Computed formation energy and mean nearest-neighbour distance for a set of crystals that contain magnesium

Here you find 16 crystals that contain magnesium with their formation energy and mean nearest-neighbour distance, each calculated with MACE-MPA-0 in MACE.

```
crystal          structure  formation energy (eV/atom)  mean nearest-neighbour distance (Å)
CaLi2MgAsPO8            P3                       -2.45                                1.774
Mg2Ni         antifluorite                        0.04                                2.672
MgZn2GeO4             P3m1                       -1.67                                2.009
LiMg3Au2             P-3m1                       -0.53                                2.801
MgCu4P2           P4_2/mnm                       -0.21                                2.384
NaMg14V              P-6m2                        0.11                                3.112
MgCd4O5                R3m                       -1.43                                2.152
Mg3Hg5O8                Pm                       -1.21                                2.097
MgIn2SnN4               Pm                       -0.16                                2.097
Mg2ZnAu3              R-3m                       -0.36                                2.762
Mg2ZnCdS4             P4mm                       -0.94                                2.576
Mg2ZnCdCu2O6            Cm                       -1.51                                2.003
MgZn5S6               P3m1                       -0.91                                2.364
MgSnO2                 R3m                       -1.85                                2.088
SrCaMg4             P6_3mc                       -0.11                                3.330
MgGeN2              Pna2_1                       -0.65                                1.935
```

In general, a higher formation energy goes with a larger mean nearest-neighbour distance in this table. MgIn2SnN4 and Mg2ZnCdS4 go against the tendency. The formation energy of MgIn2SnN4 is higher (-0.16 eV/atom, compared with -0.94 eV/atom), and still its mean nearest-neighbour distance is smaller: 2.097 Å compared with 2.576 Å. The 6 crystals that contain oxygen have a mean formation energy of -1.69 eV/atom. The others average -0.37 eV/atom.